We report the mean nearest-neighbour distance, formation energy and band gap of 12 crystals that contain zinc. The values were obtained from r2SCAN+rVV10 calculations in the unnamed code.

```
crystal     structure  mean nearest-neighbour distance (Å)  formation energy (eV/atom)  band gap (eV)
Mg2ZnSn5O8       Pmm2                                2.056                     -1.6430            1.2
Zn2CdO3        Cmc2_1                                1.998                     -1.5097            0.6
MgZn2Sn5O8       Pmm2                                2.058                     -1.4846            1.3
ZnSn3O4          Amm2                                2.089                     -1.3671            0.9
ZnCd2O3        Cmc2_1                                2.031                     -1.3529            0.3
Zn3Sn5O8         P4mm                                2.060                     -1.3247            1.3
ZnCd5O6          P31m                                2.090                     -1.2675            0.2
Ti4ZnPbN2       P-6m2                                2.288                     -1.1138            0.0
ZnBe6Ni          R-3m                                2.185                     -0.0787            0.0
ZnSi4PbN2       P-6m2                                2.251                      0.1731            0.0
ZnSn4PbN2       P-6m2                                2.597                      0.3285            0.0
ZnGe4PbN2       P-6m2                                2.356                      0.3793            0.0
```

Crystals with a higher formation energy tend to have a larger mean nearest-neighbour distance as well. ZnCd2O3 and MgZn2Sn5O8 run against this tendency. ZnCd2O3 has the higher formation energy of the two (-1.3529 eV/atom against -1.4846 eV/atom), yet its mean nearest-neighbour distance is smaller (2.031 Å against 2.058 Å). The largest mean nearest-neighbour distance in the table belongs to ZnSn4PbN2, at 2.597 Å, and the smallest mean nearest-neighbour distance to Zn2CdO3, at 1.998 Å. In the series ZnSi4PbN2 2.251 Å, ZnGe4PbN2 2.356 Å, ZnSn4PbN2 2.597 Å, one element moves down a group of the periodic table, and the mean nearest-neighbour distance rises at each step.